Below are the calculated distance to the site's neighbours and change in volume per atom of 18 point defects in crystals that contain mercury. The calculations used PBEsol as implemented in GPAW 26.7.0.

```
crystal      crystal structure                                              defect  mean distance to neighbours (Å)  change in volume (%)
K4HgP2                    R-3m    25% Ba, +0.8% biaxial strain in the (0001) plane                            3.632                 3.514
CdHg2Te3                  Imm2                          Bi-doped, cell of 30 atoms                            3.026                 2.434
Cd3HgTe3S                   Pm                           I-doped, cell of 32 atoms                            3.022                 1.390
HgTe               zinc blende                                              25% Sb                            2.982                 7.940
Zn3HgTe2S2                P3m1                                            12.5% Cl                            2.797                 2.955
Cd4Hg2SeS5                P3m1                          Bi-doped, cell of 36 atoms                            2.794                 1.896
CdHgTeSe                   R3m                          In-doped, cell of 28 atoms                            2.752                 1.148
ZnHgSiSe4                  I-4                          Bi-doped, cell of 35 atoms                            2.731                 2.590
MgCd2Hg3Te6               P3m1                                            16.7% Au                            2.722                −1.552
Zn2HgTe2Se               I-4m2                          Al-doped, cell of 30 atoms                            2.645                −0.179
Ga2HgSe4                   I-4                          Cd-doped, cell of 35 atoms                            2.629                −0.089
Hg4Pt                    Im-3m                                              25% Mg                            2.625                −2.477
Cd3HgSe2S2                P3m1                          Ga-doped, cell of 32 atoms                            2.489                −0.229
Zn2CdHgS4                 P3m1  6.25% As, +2.4% biaxial strain in the (0001) plane                            2.467                 0.627
Cu2HgSiSe4                 I-4                          Ge-doped, cell of 32 atoms                            2.427                 0.869
Zn7HgTe8                    Pm                                             14.3% B                            2.391                −3.873
Zn3HgS4                     Pm     16.7% Al, +2% biaxial strain in the (010) plane                            2.328                 0.996
Cd2HgF6                  P-3m1                          In-doped, cell of 36 atoms                            2.216                 0.638
```

The largest change in volume per atom in the table belongs to HgTe with 25% Sb (7.940 %), the smallest to Zn7HgTe8 with 14.3% B (−3.873 %). There is a general tendency for a larger distance to the site's neighbours to go with a larger change in volume per atom. The tendency does not hold for MgCd2Hg3Te6 with 16.7% Au and Zn3HgS4 with 16.7% Al. Although the distance to the site's neighbours of MgCd2Hg3Te6 with 16.7% Au is larger (2.722 Å compared with 2.328 Å), its change in volume per atom of −1.552 % is smaller than the 0.996 % of Zn3HgS4 with 16.7% Al. Although the distance to the site's neighbours of Bi-doped CdHg2Te3 (3.026 Å) is close to that of HgTe with 25% Sb (2.982 Å), the two differ noticeably in change in volume per atom, with 2.434 % against 7.940 %.